## Crystals of space group P-62m that contain phosphorus: formation energy, mean nearest-neighbour distance and density

For 10 crystals of space group P-62m that contain phosphorus, we calculated the formation energy, mean nearest-neighbour distance and density with PET-MAD-S 1.6 as implemented in UPET. Unlike the other columns, the mean atomic mass was not calculated but taken from the formula.

\begin{tabular}{lrrrr}
\hline
crystal & mean atomic mass (u) & formation energy (eV/atom) & mean nearest-neighbour distance (Å) & density (g/cm³) \\
\hline
CaBPF10 & 20.91 & -3.2835 & 1.5854 & 2.91 \\
BaBPF10 & 28.39 & -3.3268 & 1.6075 & 3.18 \\
Hf3P2S3 & 86.70 & -1.3187 & 2.5612 & 7.42 \\
HfMoP & 101.80 & -1.0395 & 2.5716 & 10.77 \\
CaAgP & 59.64 & -0.8801 & 2.7662 & 4.96 \\
Ca3Ag3As2P & 69.41 & -0.8892 & 2.8104 & 5.52 \\
Ca3Ag3SbP2 & 69.73 & -0.8312 & 2.8250 & 5.36 \\
CaHgP & 90.55 & -0.6278 & 2.8903 & 6.70 \\
Ca3Hg3AsP2 & 95.43 & -0.6607 & 2.9191 & 6.90 \\
NaSrP & 47.19 & -1.0092 & 3.0126 & 3.10 \\
\hline
\end{tabular}

The mean nearest-neighbour distance is largest for NaSrP and smallest for CaBPF10. In most cases, the crystals with the higher formation energy also have the larger mean nearest-neighbour distance. A departure from this pattern appears for Ca3Ag3SbP2 and NaSrP. The formation energy is higher for Ca3Ag3SbP2 (-0.8312 eV/atom) than for NaSrP (-1.0092 eV/atom), yet the mean nearest-neighbour distance is smaller for Ca3Ag3SbP2 (2.8250 Å) than for NaSrP (3.0126 Å).